## Computed band gaps of crystals of three elements

Listed below are 12 crystals of three elements together with their band gaps. The values come from HSE06+D3(BJ) calculations performed in VASP. Structural relaxation was carried out beforehand with PBE+D3(BJ), and the resulting structures were used without further change. The mean atomic mass requires no calculation beyond the chemical formula of each crystal.

```
crystal,band gap (eV),mean atomic mass (u)
LiGaI4 (P-4m2),0.27,97.38
SnPbI4 (P2/m),2.53,138.92
Ga3InTe4 (P3m1),0.81,104.30
Sn3Se2S4 (C2/m),1.51,71.37
Bi6Te5Se (P3m1),0.14,164.24
Sn3Se2S4 (Cm),1.64,71.37
MgSnO2 (P4mm),2.27,43.75
La2SeS2 (P-3m1),2.41,84.18
CuAsBr4 (C2/m),1.45,76.35
GeSn3Se8 (P-3m1),0.71,88.38
InBSb2 (R3),0.00,92.29
AuIO4 (I-42m),0.00,64.64
```

A mean band gap of 1.73 eV is found for the 5 crystals that contain tin, against 0.73 eV for all other entries. Comparing the band gap with the mean atomic mass across the table reveals no consistent pattern.